### Calculated lattice parameter a, density, lattice parameter b and formation energy of crystals of space group P2/m that contain nitrogen

The table below lists the lattice parameter a, density, lattice parameter b and formation energy of 6 crystals of space group P2/m that contain nitrogen. All values were calculated with PET-MAD-S 1.6+D3(BJ) in UPET.

<table>
<tr><th>crystal</th><th>a (Å)</th><th>density (g/cm³)</th><th>b (Å)</th><th>formation energy (eV/atom)</th></tr>
<tr><td>YSc2Al3N6</td><td>5.496</td><td>4.412</td><td>3.08</td><td>-1.6127</td></tr>
<tr><td>YAl5N6</td><td>5.156</td><td>4.613</td><td>2.96</td><td>-1.4684</td></tr>
<tr><td>YSc5N6</td><td>5.563</td><td>4.710</td><td>3.21</td><td>-2.2351</td></tr>
<tr><td>YSc2AlN4</td><td>5.517</td><td>4.759</td><td>3.17</td><td>-1.8694</td></tr>
<tr><td>YSc2GaN4</td><td>5.558</td><td>5.407</td><td>3.19</td><td>-1.6372</td></tr>
<tr><td>YSc2InN4</td><td>5.626</td><td>5.873</td><td>3.28</td><td>-1.6480</td></tr>
</table>

Of the crystals in the table, YSc2InN4 has the largest lattice parameter a, 5.626 Å, and YAl5N6 has the smallest, 5.156 Å. The order of the crystals by lattice parameter a is identical to their order by lattice parameter b. The series YSc2AlN4 5.517 Å, YSc2GaN4 5.558 Å, YSc2InN4 5.626 Å is instructive. Only one element changes, moving down a group of the periodic table, and the lattice parameter a rises at every step. Averaged over the 3 crystals that contain aluminium, the lattice parameter a comes to 5.390 Å, compared with 5.582 Å for the others.